**Calculated density, band gap and lattice parameter a of crystals of space group R3**

For 7 crystals of space group R3, the density, band gap and lattice parameter a given here were calculated with PW91, using GPAW.

| crystal | density (g/cm³) | band gap (eV) | a (Å) |
|---|---|---|---|
| KNaTa2O6 | 5.944 | 4.48 | 5.439 |
| ScAl2InO6 | 5.002 | 3.46 | 5.147 |
| ScGa3O6 | 5.479 | 3.02 | 5.150 |
| ScIn3O6 | 6.295 | 2.08 | 5.502 |
| VCr3Si4 | 5.316 | 0.00 | 6.536 |
| Co3IrSi3Ge | 9.048 | 0.00 | 6.461 |
| Li2ZrWO6 | 5.790 | 3.20 | 5.227 |

Of all entries, ScAl2InO6 has the smallest lattice parameter a at 5.147 Å, and VCr3Si4 the largest at 6.536 Å. The lattice parameter a and the band gap tend to move in opposite directions: a larger lattice parameter a usually comes with a smaller band gap. For KNaTa2O6 (lattice parameter a 5.439 Å, band gap 4.48 eV) and ScGa3O6 (lattice parameter a 5.150 Å, band gap 3.02 eV), the tendency fails: the larger lattice parameter a belongs to KNaTa2O6, yet its band gap is larger. The 3 crystals that contain scandium have a mean lattice parameter a of 5.266 Å, and the others one of 5.916 Å.